### Crystals that contain cobalt: calculated density of states near the Fermi level, maximum atomic spin moment and degree of spin polarisation near the Fermi level

The following values of density of states near the Fermi level, maximum atomic spin moment and degree of spin polarisation near the Fermi level for 15 crystals that contain cobalt are calculated, not measured. The calculations used r2SCAN as implemented in VASP 6.6.1. Before these calculations, the structures had been relaxed using PBE. No calculation is needed for the mean atomic mass, which is determined by the formula.

| crystal | structure | DOS within 0.2 eV of the Fermi level (states/eV per atom) | max. spin moment of an atom (μB) | mean atomic mass (u) | degree of spin polarisation (%) |
|---|---|---|---|---|---|
| HfCo3P2 | P6/mmm | 0.65 | 0.43 | 69.54 | 51.0 |
| CoCuAgSn | F-43m | 0.31 | 1.74 | 87.26 | 18.9 |
| AlCoNiPt | P4mm | 0.91 | 1.62 | 84.92 | 45.0 |
| VCo2Si | Heusler | 0.63 | 1.19 | 49.22 | 99.9 |
| AlCo6W | P-6m2 | 0.69 | 1.31 | 70.55 | 47.7 |
| MnFeCoPt | P4mm | 0.45 | 3.85 | 91.20 | 41.6 |
| Co3Rh | R-3m | 0.94 | 2.01 | 69.93 | 67.6 |
| Fe3Co2Ni | P-3m1 | 1.14 | 3.06 | 57.35 | 75.9 |
| FeCoB2 | Amm2 | 0.55 | 1.52 | 34.10 | 29.6 |
| SrCoCO2 | P4/mmm | 0.47 | 1.12 | 38.11 | 30.2 |
| CoCu2Pt | Cmmm | 0.64 | 2.11 | 95.28 | 55.5 |
| Cd2Co6CN | P4/mmm | 0.54 | 1.66 | 60.44 | 51.6 |
| NbCo6Mo | P-6m2 | 0.51 | 0.78 | 67.81 | 18.3 |
| InCoAu2Bi | P3m1 | 0.58 | 2.09 | 155.33 | 34.8 |
| MnFeCo2Ni4 | P-4m2 | 0.69 | 3.56 | 57.93 | 57.9 |

Where the degree of spin polarisation near the Fermi level is higher, the density of states near the Fermi level is usually higher too, although the relation is not strict. The tendency does not hold for VCo2Si and AlCoNiPt. Although VCo2Si has a higher degree of spin polarisation near the Fermi level (99.9 %, against 45.0 % for AlCoNiPt), its density of states near the Fermi level of 0.63 states/eV per atom is lower than the 0.91 states/eV per atom of AlCoNiPt.

Some of the crystals here exist only on paper, and calculations of this sort cannot show which of them can be made.